A table of films that contain indium with minimum direct gap and electron affinity

We ran HSE06 in VASP on 15 films that contain indium. What came out is the minimum direct gap and electron affinity you see in the table. The geometries here were relaxed with PBE first. These calculations used them as they were.

| crystal | crystal structure | film | minimum direct gap (eV) | electron affinity (eV) |
|---|---|---|---|---|
| In2SbN(110) | – | 9 Å, N at the surface | 0.15 | 4.99 |
| GaIn2As3(11-20) | P3m1 | 6.4 Å | 1.42 | 4.30 |
| CuInS2(110) | I-42d | 7.9 Å | 1.67 | 4.16 |
| InCuTe2(11-20) | P3m1 | 8.8 Å | 0.94 | 4.15 |
| In2BiSb(11-20) | R3m | 7.2 Å | 0.71 | 4.01 |
| Ga2InSb3(010) | Imm2 | 20.2 Å | 0.84 | 3.98 |
| In3AsP2(100) | I-4m2 | 8.5 Å | 1.70 | 3.80 |
| AlIn2AsP2(010) | Imm2 | 12.4 Å | 1.96 | 3.68 |
| Ga2InSbAs2(11-20) | P3m1 | 4.3 Å | 2.19 | 3.52 |
| In2PN(11-20) | P3m1 | 3.9 Å | 2.54 | 3.50 |
| GaIn2SbAs2(11-20) | P3m1 | 4.4 Å | 2.18 | 3.48 |
| Al2InAs2P(100) | Imm2 | 4.1 Å | 2.73 | 3.40 |
| AlIn2P3(11-20) | P3m1 | 4.1 Å | 2.86 | 3.36 |
| AlIn4As2P3(11-20) | R3m | 4.2 Å | 2.56 | 3.35 |
| YScInN3(110) | – | 10 Å, Y at the surface | 1.61 | 2.69 |

Which crystal has the largest electron affinity? That's In2SbN(110), at 4.99 eV. The smallest belongs to YScInN3(110), at 2.69 eV. Put the minimum direct gap next to the electron affinity. Mostly, when one goes up, the other goes down. Here's an exception. The minimum direct gap of Ga2InSbAs2(11-20), 2.19 eV, is larger than the 1.61 eV of YScInN3(110). Even so, the electron affinity of Ga2InSbAs2(11-20) is larger: 3.52 eV, where YScInN3(110) has 2.69 eV.